**Point defects in crystals that contain zirconium: gap between filled and empty levels and distance to the site's neighbours**

For 6 point defects in crystals that contain zirconium, the gap between filled and empty levels and distance to the site's neighbours below were calculated with PBE using VASP.

```
crystal     crystal structure                      defect  gap between filled and empty levels (eV)  mean distance to neighbours (Å)
Zr2Rh2BiSb                R3m  Pb-doped, cell of 24 atoms                                      0.00                           2.8060
ZrS2                        –             4.17% As, sheet                                      0.00                           2.7227
Zr3HfO8                  Amm2                     6.25% N                                      0.28                           2.0905
ZrSiC2                   P3m1  Ta-doped, cell of 32 atoms                                      0.00                           2.0623
Zr2SeO3                  Pmm2   V-doped, cell of 24 atoms                                      0.10                           2.0481
ZrTiO4                  I-4m2                    11.1% Pd                                      1.37                           2.0329
```

Averaged over the 3 crystals that contain oxygen, the gap between filled and empty levels is 0.58 eV. Over the others it is 0.00 eV. Gap between filled and empty levels and distance to the site's neighbours tend to run opposite ways: a larger gap between filled and empty levels mostly means a smaller distance to the site's neighbours. Against this, Zr3HfO8 with 6.25% N has a larger gap between filled and empty levels than Ta-doped ZrSiC2 (0.28 eV against 0.00 eV) but a larger distance to the site's neighbours (2.0905 Å against 2.0623 Å).